### Calculated density of states near the Fermi level and defect formation energy of titanium vacancies

The density of states near the Fermi level and defect formation energy given here for 16 titanium vacancies are calculated values, obtained with PBEsol in VASP 6.6.1.

| crystal | crystal structure | defect | DOS within 0.4 eV of the Fermi level (states/eV per atom) | defect formation energy (eV) |
|---|---|---|---|---|
| TiAs | P6_3/mmc | Ti vacancy, cell of 31 atoms | 0.54 | 0.62 |
| Hf2Ti5IrSi8 | Pm | Ti vacancy (site 1 of 5), cell of 31 atoms | 0.44 | 2.14 |
| TiAl2 | I4_1/amd | Ti vacancy, cell of 23 atoms | 0.47 | 2.17 |
| TiOsP | P-62m | Ti vacancy, cell of 26 atoms | 0.46 | 2.20 |
| Ti2NiPdSi4 | Pm | Ti vacancy (11-fold site), cell of 31 atoms | 0.43 | 2.41 |
| HfTi2N3 | I4/mmm | Ti vacancy, cell of 29 atoms | 0.29 | 2.98 |
| ZrTi3Si3Ge | Pm | Ti vacancy (site 1 of 3), cell of 31 atoms | 0.47 | 3.33 |
| Zr3Hf2TiN6 | P3m1 | Ti vacancy, cell of 47 atoms | 0.29 | 3.51 |
| TiNbMoSi6 | P2 | Ti vacancy, cell of 35 atoms | 0.31 | 3.76 |
| TiMoN2 | P6_3/mmc | Ti vacancy, cell of 31 atoms | 0.47 | 3.84 |
| Ti3MoSi8 | C222 | Ti vacancy (site 2 of 2), cell of 35 atoms | 0.37 | 3.92 |
| TiTaB4 | P6/mmm | Ti vacancy, cell of 23 atoms | 0.16 | 3.96 |
| TiNbSi4 | F222 | Ti vacancy, cell of 35 atoms | 0.31 | 4.11 |
| Hf2TiCN2 | P3m1 | Ti vacancy, cell of 23 atoms | 0.17 | 5.18 |
| Sc2TiAgN4 | P-6m2 | Ti vacancy, cell of 31 atoms | 0.31 | 7.52 |
| Ti3SiC2 | P6_3/mmc | Ti vacancy (6-fold site), cell of 47 atoms | 0.27 | 7.80 |

A higher defect formation energy is in general accompanied by a lower density of states near the Fermi level. One departure is seen for the Ti vacancy in Ti3MoSi8, whose defect formation energy of 3.92 eV is higher than the 2.98 eV of the Ti vacancy in HfTi2N3, while its density of states near the Fermi level of 0.37 states/eV per atom is higher than the 0.29 states/eV per atom of the Ti vacancy in HfTi2N3. A similar exception is presented by the Ti vacancy in TiMoN2 in comparison with the Ti vacancy in Ti2NiPdSi4. Although a higher defect formation energy is computed for the Ti vacancy in TiMoN2 (3.84 eV, against 2.41 eV for the Ti vacancy in Ti2NiPdSi4), a density of states near the Fermi level of 0.47 states/eV per atom is obtained, which is higher than the value of 0.43 states/eV per atom for the Ti vacancy in Ti2NiPdSi4. The highest defect formation energy in the table is found for the Ti vacancy in Ti3SiC2 (7.80 eV), the lowest for the Ti vacancy in TiAs (0.62 eV). Although the defect formation energy is almost equal for the Ti vacancy in Ti3MoSi8 (3.92 eV) and the Ti vacancy in TiTaB4 (3.96 eV), the density of states near the Fermi level differs markedly, being 0.37 states/eV per atom and 0.16 states/eV per atom respectively. The energies listed are for neutral defects, the atoms being exchanged with the pure elements.